This step of the workflow collects the ionisation energy, electron affinity and band gap of 10 films with (0001) faces, each calculated with HSE06 using VASP. Before these calculations, the structures had been relaxed with a different method, PBE.

| crystal | crystal structure | film | ionisation energy (eV) | electron affinity (eV) | band gap (eV) |
|---|---|---|---|---|---|
| SiO2(0001) | P3_221 | 5.5 Å | 9.5 | 4.5 | 5.06 |
| Al2O3(0001) | R-3c | 4.4 Å | 6.7 | 1.9 | 4.84 |
| GeO2(0001) | P3_121 | 7.7 Å | 9.6 | 5.3 | 4.23 |
| Y2O3(0001) | R-3c | 7.6 Å | 4.9 | 1.2 | 3.76 |
| ScAl2N3(0001) | P-3m1 | 12.7 Å | 4.8 | 1.3 | 3.56 |
| Ge3N4(0001) | P6_3/m | 6.2 Å | 7.0 | 4.8 | 2.16 |
| Li3Bi(0001) | P6_3/mmc | 8.5 Å | 3.4 | 1.9 | 1.43 |
| Ge(0001) | P6_3/mmc | 13.3 Å, H-capped | 4.7 | 3.9 | 0.79 |
| K3P(0001) | P6_3/mmc | 10.1 Å | 2.4 | 1.7 | 0.72 |
| Ge3Br(0001) | – | 10 Å, H-capped, Br at the surface | 5.8 | 5.2 | 0.60 |

Looking at the band gap column, SiO2(0001) comes out on top with 5.06 eV and Ge3Br(0001) at the bottom with 0.60 eV. In this table, a larger band gap mostly goes along with a higher ionisation energy. This does not hold for Li3Bi(0001) and Ge3Br(0001). Although Li3Bi(0001) has the larger band gap of the two (1.43 eV against 0.60 eV), its ionisation energy is lower, at 3.4 eV against 5.8 eV. A further exception concerns Y2O3(0001) and Ge3N4(0001). Y2O3(0001) has the larger band gap of the two (3.76 eV against 2.16 eV), yet its ionisation energy of 4.9 eV is lower than the 7.0 eV of Ge3N4(0001). If only the 4 crystals that contain oxygen are considered, the mean band gap is 4.47 eV. The remaining crystals give a mean of 1.54 eV.